# Shear modulus, elastic constant C11 and lattice parameter a across crystals of space group R3 that contain oxygen

Calculations with rigid-ion Morse, run in LAMMPS 22 Jul 2025, supply the shear modulus, elastic constant C11 and lattice parameter a of the 14 crystals of space group R3 that contain oxygen in the table.

| crystal | shear modulus (GPa) | C11 (GPa) | a (Å) |
|---|---|---|---|
| ScAl3O6 | 112 | 441.9 | 4.8841 |
| ZrMn2GeO6 | 97 | 331.3 | 5.3019 |
| MgTi2NiO6 | 81 | 330.7 | 5.0854 |
| Mg2Zn2Ge3SnO12 | 79 | 350.1 | 5.0309 |
| Ti2ZnNiO6 | 78 | 333.8 | 5.0722 |
| MgTi2CoO6 | 75 | 319.9 | 5.0974 |
| ZrTiNi2O6 | 74 | 316.6 | 5.2250 |
| Zr2FeCuO6 | 73 | 291.2 | 5.3011 |
| SrSc2TiO6 | 73 | 270.2 | 5.4275 |
| Mg2Zn2GeSn3O12 | 68 | 305.8 | 5.1895 |
| ZrTiMn2O6 | 66 | 280.0 | 5.3244 |
| ZrTiCo2O6 | 63 | 295.9 | 5.2525 |
| Zr2CoNiO6 | 60 | 284.8 | 5.3679 |
| CaZn5O6 | 34 | 182.4 | 5.8382 |

CaZn5O6 has the lowest shear modulus of the set and ScAl3O6 the highest, with 34 GPa and 112 GPa. The table shows a tendency for the elastic constant C11 to increase along with the shear modulus. SrSc2TiO6 and ZrTiCo2O6 run against this trend: SrSc2TiO6 has the higher shear modulus (73 GPa against 63 GPa), yet its elastic constant C11 is lower, 270.2 GPa against 295.9 GPa. These calculations leave open whether every crystal listed here can be made. Some exist only on paper.